Films with (100) faces that contain sulfur: electron affinity and band gap

For 8 films with (100) faces that contain sulfur I calculated the electron affinity and band gap with r2SCAN, using GPAW 26.7.0, and collected the results below.

```
crystal         crystal structure    film  electron affinity (eV)  band gap (eV)
BPS4(100)                     I-4  13.2 Å                    3.39            2.4
Zn2CdSeS2(100)              I-4m2   5.9 Å                    3.69            2.2
CdPb2S3(100)                 Immm   4.0 Å                    2.87            2.2
Cd5SeS4(100)                 Imm2   8.3 Å                    4.20            2.0
Cd3TeSeS(100)                Imm2   4.4 Å                    3.61            2.0
Ag3PS4(100)                Pmn2_1  15.1 Å                    3.78            2.0
Pb4TeSeS2(100)               C2/m  14.1 Å                    4.11            1.4
InCd2CuS4(100)              I-42m  14.1 Å                    4.16            0.9
```

BPS4(100) has the largest band gap in the table at 2.4 eV, and InCd2CuS4(100) the smallest at 0.9 eV. On the whole, electron affinity goes down as band gap goes up: where the band gap is larger, the electron affinity tends to be smaller. Cd5SeS4(100) and Pb4TeSeS2(100) go against this. Cd5SeS4(100) has the larger band gap of the two (2.0 eV against 1.4 eV), yet its electron affinity is larger: 4.20 eV against 4.11 eV.